Log entry: band gap and ionisation energy of films with (010) faces

The table holds 10 films with (010) faces with their band gap and ionisation energy, all calculated with PBEsol using VASP 6.6.1.

```
crystal            crystal structure                     film  band gap (eV)  ionisation energy (eV)
ZrGeO4(010)                   P2_1/c                    9.3 Å            2.9                    7.62
Ba2TaBiO6(010)                  C2/m                    9.0 Å            0.8                    4.44
Li2ZnGeO4(010)                  C2/m                    4.4 Å            1.7                    5.49
TiSiN2O(010)                      Cc                   11.6 Å            1.9                    5.23
CdGeSnO4(010)                      –  10 Å, Ge at the surface            1.4                    6.02
LiC(010)                        Immm                   21.7 Å            2.5                    6.23
Sc2Ge2Te3Se2(010)                 Cm                    8.5 Å            0.8                    4.74
In3Sb2P(010)                    Imm2                   13.4 Å            0.3                    4.57
PbCl2(010)                      Pnma                    6.7 Å            2.7                    7.24
Al2BAs2P(010)                      –   11 Å, P at the surface            0.6                    4.68
```

On the whole the band gap goes up with the ionisation energy, with some exceptions. I note CdGeSnO4(010) as an exception. Against TiSiN2O(010), it has the higher ionisation energy (6.02 eV against 5.23 eV), while its band gap is smaller (1.4 eV against 1.9 eV). ZrGeO4(010) has the largest band gap in the table (2.9 eV), and In3Sb2P(010) has the smallest band gap (0.3 eV).